Calculated minimum direct gap, electron affinity and ionisation energy of films with (11-20) faces

We calculated minimum direct gap, electron affinity and ionisation energy for 10 films with (11-20) faces with HSE06@PBE. GPAW 26.7.0 was used for all runs. The results are listed below. Before these calculations, all structures had been relaxed with PBE.

| crystal | crystal structure | film | minimum direct gap (eV) | electron affinity (eV) | ionisation energy (eV) |
|---|---|---|---|---|---|
| GaInN2(11-20) | R3m | 8.5 Å | 1.45 | 4.631 | 6.06 |
| ZnCdHgS3(11-20) | P3m1 | 8.2 Å | 2.30 | 4.283 | 6.58 |
| In3AsP2(11-20) | P3m1 | 8.5 Å | 1.62 | 3.876 | 5.50 |
| Mg2AsI(11-20) | R3m | 8.9 Å | 2.12 | 3.519 | 5.55 |
| GaAlAs2(11-20) | P3m1 | 4.0 Å | 2.62 | 3.436 | 6.04 |
| SnPbTeS(11-20) | R3m | 4.4 Å | 1.93 | 3.314 | 5.08 |
| ZnTe(11-20) | wurtzite | 6.5 Å | 2.94 | 3.215 | 5.99 |
| NaBiSeS(11-20) | R3m | 4.1 Å | 3.09 | 2.586 | 5.48 |
| BaHgO2(11-20) | R-3m | 6.3 Å | 3.66 | 1.710 | 5.15 |
| KNaY2F8(11-20) | – | 8 Å, Na at the surface | 8.59 | 1.221 | 9.75 |

The electron affinity ranges from 1.221 eV for KNaY2F8(11-20) to 4.631 eV for GaInN2(11-20). Crystals with a larger minimum direct gap mostly have a smaller electron affinity. ZnCdHgS3(11-20) and SnPbTeS(11-20) go against this tendency. ZnCdHgS3(11-20) has the larger minimum direct gap of the two (2.30 eV against 1.93 eV). Yet its electron affinity is larger: 4.283 eV against 3.314 eV.